**Ionisation energy and surface energy computed for films with (11-20) faces that contain carbon**

For 16 films with (11-20) faces that contain carbon we compute the ionisation energy and surface energy with PBE, using VASP, and collect the results in the table below.

```
crystal	crystal structure	film	ionisation energy (eV)	surface energy (J/m²)
MoSi3C4(11-20)	P3m1	6.2 Å	4.923	2.2
NbSiC2(11-20)	R3m	6.4 Å	4.093	1.7
SiSnC2(11-20)	P6_3mc	5.0 Å	4.690	1.6
Sc2SeC(11-20)	R-3m	5.3 Å	3.646	1.6
TaSi2SnC2(11-20)	P3m1	6.2 Å	4.623	1.4
Al4SiC2(11-20)	R-3m	7.1 Å	4.143	1.1
In2CO(11-20)	R3m	3.7 Å	5.026	0.7
In2CS(11-20)	R3m	7.7 Å	4.920	0.7
Ga2CS(11-20)	R3m	3.5 Å	5.422	0.7
BaMgC2O6(11-20)	R-3m	5.1 Å	6.364	0.7
CaCN2(11-20)	R-3m	5.6 Å	4.134	0.7
CaBe2CS(11-20)	P3m1	6.9 Å	3.490	0.5
Si4Ge2SnC3(11-20)	R3m	3.5 Å	4.631	0.5
In2TeC(11-20)	R3m	4.0 Å	5.005	0.4
Ge4SnC(11-20)	P3m1	3.9 Å	4.497	0.3
VTlC2(11-20)	R3m	7.0 Å	3.747	-0.6
```

Across the table, the surface energy and the ionisation energy vary without a recognizable pattern. BaMgC2O6(11-20) shows the highest ionisation energy in the table (6.364 eV), while CaBe2CS(11-20) shows the lowest (3.490 eV).